We calculated the defect formation energy and maximum gap near the Fermi level of 6 point defects in crystals that contain silicon with PBEsol in Quantum ESPRESSO, and the results are listed below.

```
crystal  crystal structure                                                                     defect  defect formation energy (eV)  max. gap near the Fermi level (eV)
Si2GeN4                 Pm                          Ge-on-Si antisite (site 2 of 4), cell of 28 atoms                           2.4                                3.60
SiGeO4             P-42_1m                                        Ge-on-Si antisite, cell of 24 atoms                           3.2                                2.93
SiC                 P6_3mc                           C-on-Si antisite (site 3 of 3), cell of 48 atoms                           3.3                                1.84
SiC3                 P-4m2  C-on-Si antisite, +1% biaxial strain in the (001) plane, cell of 32 atoms                           0.1                                1.48
SiS2                 I-42d                                         S-on-Si antisite, cell of 24 atoms                           5.1                                0.89
Si5SnC6               P3m1                          Sn-on-Si antisite (site 1 of 5), cell of 48 atoms                           2.6                                0.64
```

The maximum gap near the Fermi level ranges from 0.64 eV for the Sn-on-Si antisite in Si5SnC6 up to 3.60 eV for the Ge-on-Si antisite in Si2GeN4. Sorting by defect formation energy leaves the maximum gap near the Fermi level scattered without a clear pattern.

We treat the defects as neutral, with energies given for exchange of atoms with the pure elements.